### Results for crystals of space group I4/mmm: volume per atom, formation energy and density of states near the Fermi level

The table lists the volume per atom, formation energy and density of states near the Fermi level of 7 crystals of space group I4/mmm, calculated with PBE in CP2K.

| crystal | volume per atom (Å³) | formation energy (eV/atom) | DOS within 0.2 eV of the Fermi level (states/eV per atom) |
|---|---|---|---|
| CoNi2Sn6 | 21.103 | -0.028 | 0.45 |
| Al3Mo | 15.237 | -0.255 | 0.76 |
| Cd2SnTe3 | 30.434 | -0.293 | 0.28 |
| NbGa3 | 16.277 | -0.303 | 0.16 |
| HfCo2Pt2 | 15.881 | -0.403 | 0.77 |
| Zr5C2N3 | 12.473 | -1.500 | 0.27 |
| Hf4TiN5 | 11.273 | -1.849 | 0.35 |

Of all entries, CoNi2Sn6 has the highest formation energy, -0.028 eV/atom, and Hf4TiN5 the lowest, -1.849 eV/atom. Most crystals with a larger volume per atom also show a higher formation energy, although the pattern is not strict. Against this tendency, NbGa3 combines a larger volume per atom than Al3Mo (16.277 Å³ against 15.237 Å³) with a formation energy that is lower (-0.303 eV/atom against -0.255 eV/atom).